Crystals that contain oxygen: band gaps

For 9 crystals that contain oxygen, I calculated the band gaps with LDA in FLEUR. The results are in the table below. The calculations used crystal structures that had previously been relaxed with PBE. The mean atomic mass follows from the formula alone and was not calculated.

```
crystal	structure	band gap (eV)	mean atomic mass (u)
ZrO2	P4_2/nmc	3.918	41.07
CdNiO2	R-3m	0.000	50.78
SrCaFe2O6	P4/mmm	0.000	33.54
CoO	I-4m2	0.000	37.47
Li2TaNbO6	P4/m	1.945	38.37
Ba2TiSnO6	Fm-3m	2.627	53.72
Ba2ZrPbO6	P4/mmm	0.157	66.91
Sr2ZrSnO6	P4/mmm	2.234	48.12
LiScO2	P-6m2	2.888	20.97
```

As far as this table shows, the mean atomic mass gives no clear indication of the band gap.